Formation energy and band gap of crystals of space group P-43m

What follows is a table of formation energy and band gap for 9 crystals of space group P-43m, computed with PBE in Quantum ESPRESSO 7.5. The mean atomic mass is fixed by the formula, so it is not something the calculations produced.

| crystal | formation energy (eV/atom) | mean atomic mass (u) | band gap (eV) |
|---|---|---|---|
| Sc3InN4 | -1.20 | 38.21 | 2.190 |
| Ge3C5 | 0.68 | 34.74 | 1.143 |
| Zr3HfS8 | -1.36 | 59.05 | 0.965 |
| LiZnN | -0.21 | 28.78 | 0.760 |
| Rb4MoS4 | -0.88 | 62.90 | 0.371 |
| Zn3Cd3P4 | 0.08 | 65.73 | 0.000 |
| Ge7C | 0.30 | 65.05 | 0.000 |
| Zn3Hg3P4 | 0.24 | 92.18 | 0.000 |
| Ni4N | 0.20 | 49.76 | 0.000 |

There is a tendency for a larger band gap to go with a lower mean atomic mass. It is a tendency, not a strict rule. Compare Sc3InN4 with LiZnN: the band gap is 2.190 eV for Sc3InN4 and 0.760 eV for LiZnN, so Sc3InN4 has the larger band gap. Even so, its mean atomic mass of 38.21 u is higher than the 28.78 u of LiZnN.